Below are 6 crystals that contain manganese. Their maximum atomic spin moment and Fermi velocity come from revPBE calculations run in GPAW 26.7.0. These values rest on structures relaxed earlier with PBEsol. The column for mean atomic mass is taken from the formula alone.

| crystal | max. spin moment of an atom (μB) | mean Fermi velocity (×10⁵ m/s) | mean atomic mass (u) |
|---|---|---|---|
| MnNi3 (Cu3Au type) | 3.02 | 2.35 | 58 |
| MnNiAsBr (P3m1) | 3.36 | 2.78 | 67 |
| MnNi2Sn (Heusler) | 3.41 | 4.51 | 73 |
| MnPd (P4/mmm) | 3.81 | 5.70 | 81 |
| MnTe (NiAs type) | 3.70 | 3.42 | 91 |
| MnPt (P4/mmm) | 3.69 | 5.33 | 125 |

On the whole, the Fermi velocity rises with the maximum atomic spin moment: where the maximum atomic spin moment is larger, the Fermi velocity tends to be higher too. Compare MnTe and MnNi2Sn: the maximum atomic spin moment is 3.70 μB for MnTe and 3.41 μB for MnNi2Sn, while the Fermi velocity is 3.42 ×10⁵ m/s and 4.51 ×10⁵ m/s. So here the larger maximum atomic spin moment goes with the lower Fermi velocity. The largest maximum atomic spin moment in the set belongs to MnPd at 3.81 μB, the smallest to MnNi3 at 3.02 μB.